This section collects maximum atomic spin moments for 9 crystals that contain silicon. The values are results of r2SCAN calculations carried out with GPAW. Note on the table: the mean atomic mass follows from the formula and is not an output of the calculations.

| crystal | structure | mean atomic mass (u) | max. spin moment of an atom (μB) |
|---|---|---|---|
| CoNi2Pt3Si3 | I-4m2 | 94 | 1.33 |
| LuMn2Si2 | I4/mmm | 68 | 2.35 |
| Co3NiSi2 | Pm | 49 | 1.14 |
| Mn3Si | Fm-3m | 48 | 1.67 |
| CoCu2SiS4 | I-42m | 43 | 2.29 |
| MnCu2SiS4 | Pmn2_1 | 42 | 4.24 |
| MnSi2 | fluorite | 37 | 2.10 |
| MnSi2 | I4/mmm | 37 | 1.16 |
| Cu2SiO4 | I-42m | 31 | 0.69 |

The maximum atomic spin moment ranges from 0.69 μB for Cu2SiO4 to 4.24 μB for MnCu2SiS4. The mean atomic mass does not follow the maximum atomic spin moment in any evident way for this set of crystals. Among the entries, 5 contain manganese. Their mean maximum atomic spin moment is 2.30 μB, compared with 1.36 μB for the rest.